Volume per atom and lattice parameter c of crystals of space group P6_3mc that contain carbon from calculation

The following table reports calculated volume per atom and lattice parameter c for 13 crystals of space group P6_3mc that contain carbon, obtained with r2SCAN+rVV10 in VASP 6.6.1.

```
crystal  volume per atom (Å³)    c (Å)
TaBiC2                   19.2  14.7811
VBiC2                    17.2  14.1947
SnC                      16.1  11.6626
ZrSiC2                   13.3  11.2416
HfSiC2                   13.0  11.0998
CrRuCN                    9.1  10.7889
GeC                      12.0  10.6100
NbGaC2                   13.4  10.4198
TaGaC2                   13.3  10.3437
VGaC2                    11.9  10.0923
SiC                      10.3  10.0648
TaBC2                    10.6   9.7567
VBC2                      9.0   9.4625
```

In general, the lattice parameter c increases with the volume per atom, so that a larger volume per atom mostly goes along with a larger lattice parameter c. This trend is not without exceptions. NbGaC2 has a larger volume per atom than HfSiC2 (13.4 Å³ against 13.0 Å³), yet its lattice parameter c is smaller (10.4198 Å against 11.0998 Å).

Each step down the group in the series SiC 10.3 Å³, GeC 12.0 Å³, SnC 16.1 Å³ is accompanied by an increase in the volume per atom. Of all entries, the volume per atom is largest for TaBiC2, at 19.2 Å³, and smallest for VBC2, at 9.0 Å³.